**Point defects in crystals that contain iron: change in volume per atom and distance to the site's neighbours**

Below are the change in volume per atom and distance to the site's neighbours of 15 point defects in crystals that contain iron. The values are results of CHGNet 0.3.0 calculations carried out with the chgnet package.

```
crystal    crystal structure                      defect  change in volume (%)  mean distance to neighbours (Å)
FeB4                    Pnnm                     6.25% P                  6.48                           1.9352
Fe5SiB2               I4/mcm  Al-doped, cell of 32 atoms                  2.23                           2.3825
FeNi3             Cu3Au type                      25% Ti                  1.83                           2.5237
Fe                    I4/mmm  Cu-doped, cell of 32 atoms                  1.01                           2.5314
SrFe4Sb12               Im-3                    12.5% Ru                  0.80                           2.6603
TaFe2               P6_3/mmc                    4.17% Ru                  0.76                           2.4853
FeS2                    Pa-3                     6.25% P                  0.35                           2.2464
Fe2P                   P-62m                    5.56% Ni                  0.23                           2.6934
Sr2FeO3F              P4/nmm                     8.33% N                  0.16                           1.7574
Fe2W                P6_3/mmc                    4.17% Mn                  0.12                           2.3569
Fe2NiPd               P4/mmm                    12.5% Co                  0.08                           2.6052
Fe5Si3              P6_3/mcm  Co-doped, cell of 32 atoms                  0.08                           2.3533
Ga3Fe               P4_2/mnm                      25% Mn                 −0.46                           2.4865
FeGe                  P6/mmm                    5.56% Si                 −0.68                           2.4737
Fe3Pt             Cu3Au type                    16.7% Co                 −1.03                           2.6353
```

No clear relation between the change in volume per atom and the distance to the site's neighbours can be seen in this table. Fe2P with 5.56% Ni has the largest distance to the site's neighbours (2.6934 Å) and Sr2FeO3F with 8.33% N the smallest (1.7574 Å).